Listed here are 11 crystals of space group Imm2 together with their volume per atom, formation energy and density. The calculations used PBEsol as implemented in GPAW.

| crystal | volume per atom (Å³) | formation energy (eV/atom) | density (g/cm³) |
|---|---|---|---|
| CsTlP2S6 | 26.8 | −0.5247 | 3.671 |
| SiSn | 26.8 | 0.1453 | 4.554 |
| Ba2SiGe3 | 26.7 | −0.5076 | 5.399 |
| AlIn4Sb5 | 33.1 | −0.0874 | 5.490 |
| Ge3C | 17.0 | 0.4213 | 5.606 |
| YScInN3 | 12.7 | −1.2145 | 6.358 |
| NbVAsP | 15.1 | −0.8189 | 6.869 |
| BiAs3Te4Se2 | 26.0 | 0.0364 | 7.048 |
| SnPb2SeS2 | 25.8 | −0.5072 | 7.254 |
| HfIn2Cu2SnO8 | 12.7 | −1.5507 | 7.277 |
| ScNbFe2Mo2 | 14.9 | −0.0635 | 8.210 |

Crystals with a larger volume per atom mostly have a lower density. Compare SnPb2SeS2 with YScInN3. SnPb2SeS2 has the larger volume per atom, 25.8 Å³ against 12.7 Å³, and still its density of 7.254 g/cm³ is higher than the 6.358 g/cm³ of YScInN3. Although the atoms of SnPb2SeS2 take up more room than those of YScInN3, their average mass is 112.70 u against 48.45 u. Since density is mean atomic mass divided by volume per atom, this difference in mass is what makes SnPb2SeS2 the denser crystal.